Band gap and volume per atom of crystals that contain gallium

For 18 crystals that contain gallium, we calculated the band gap and volume per atom with SCAN+rVV10, using VASP, and collect the results here. Mean atomic masses come from the chemical formulas, not from the calculations.

```
crystal     structure  mean atomic mass (u)  band gap (eV)  volume per atom (Å³)
YGaO3            R-3c                 41.33           4.85                 10.90
GaBN2           P-4m2                 27.14           3.57                  8.34
GaSe            P-6m2                 74.35           1.28                 24.57
Ga3AsP2         I-4m2                 57.67           1.64                 20.88
Ga2S3              Cc                 47.13           2.29                 21.46
GaAgTe2         I-42d                108.20           0.48                 29.85
MgGaInO4          R3m                 38.98           2.67                 11.53
GaAu5P         P4/mmm                155.08           0.00                 17.15
Al2GaAs3         Imm2                 58.08           1.67                 22.68
GaInO3         Cmc2_1                 46.51           2.02                 12.25
AlGaIn4N6        P3m1                 53.34           0.54                 13.88
Ga3InAs4        P-43m                 77.96           0.36                 23.89
AlGa2InAs4       Amm2                 72.62           0.65                 23.92
AgGaS2          I-42d                 60.43           1.45                 21.16
AlGaO3         Cmc2_1                 28.94           3.69                  9.71
AlGaTlP3         P3m1                 65.67           0.84                 22.23
GaN          wurtzite                 41.87           2.24                 11.35
Li2GaRh         F-43m                 46.63           0.00                 12.81
```

Looking across the table, volume per atom and mean atomic mass mostly move together, a larger volume per atom usually meaning a higher mean atomic mass. Despite a volume per atom of 22.68 Å³, larger than the 17.15 Å³ of GaAu5P, Al2GaAs3 has a mean atomic mass of 58.08 u, which is lower than the 155.08 u of GaAu5P.